This page collects calculated mean nearest-neighbour distance, maximum zone-centre phonon frequency without LO shift and transverse speed of sound for 9 crystals that contain iridium. The calculations were carried out in UPET at the PET-OMAD-S level.

```
crystal        structure  mean nearest-neighbour distance (Å)  max. phonon at Γ, no LO shift (cm⁻¹)  transverse speed of sound (km/s)
AlCuIr      half-Heusler                               2.4381                                277.36                               1.2
Al3Cu3Ir2           P3m1                               2.4692                                397.06                               1.7
HfTlIrRu           F-43m                               2.7925                                178.00                               2.3
IrMoGe2             P2_1                               2.4885                                294.92                               2.5
PdPt2IrSi4            Pm                               2.4066                                415.48                               2.6
HfIr3         Cu3Au type                               2.7729                                176.55                               2.7
HfAlIrRu           F-43m                               2.6937                                286.45                               2.9
IrAsSe             P2_13                               2.4563                                268.03                               3.0
Co3IrSi4              R3                               2.3269                                432.24                               3.3
```

For HfTlIrRu, a mean nearest-neighbour distance of 2.7925 Å is calculated, which is the largest in the table. The smallest mean nearest-neighbour distance is that of Co3IrSi4, 2.3269 Å. When the crystals are compared by maximum zone-centre phonon frequency without LO shift, those with the higher values are mostly found to have a smaller mean nearest-neighbour distance. Al3Cu3Ir2 and AlCuIr go against this. Although the maximum zone-centre phonon frequency without LO shift of Al3Cu3Ir2 (397.06 cm⁻¹) is higher than that of AlCuIr (277.36 cm⁻¹), a larger mean nearest-neighbour distance is obtained for Al3Cu3Ir2: 2.4692 Å against 2.4381 Å. Likewise, IrMoGe2 is found to have a higher maximum zone-centre phonon frequency without LO shift than IrAsSe (294.92 cm⁻¹ and 268.03 cm⁻¹, respectively), yet a mean nearest-neighbour distance that is larger (2.4885 Å and 2.4563 Å).